The table lists density and lattice parameter a for 11 crystals with the fcc structure. All values were calculated with PBE in VASP.

| crystal | density (g/cm³) | a (Å) |
|---|---|---|
| Sr | 2.65 | 6.004 |
| I | 6.00 | 5.197 |
| Re | 20.63 | 3.914 |
| Pm | 6.64 | 5.255 |
| Ca | 1.57 | 5.529 |
| Sm | 6.54 | 5.345 |
| Hf | 13.19 | 4.480 |
| Mg | 1.75 | 4.520 |
| Zr | 6.53 | 4.524 |
| Cr | 7.29 | 3.619 |
| Sn | 7.04 | 4.795 |

Sr has the largest lattice parameter a in the table, at 6.004 Å. Cr has the smallest, at 3.619 Å. As a tendency, a higher density goes with a smaller lattice parameter a. One exception involves Pm and Mg. Of the two, Pm has the higher density, 6.64 g/cm³ to 1.75 g/cm³. Its lattice parameter a, at 5.255 Å, is larger than the 4.520 Å of Mg.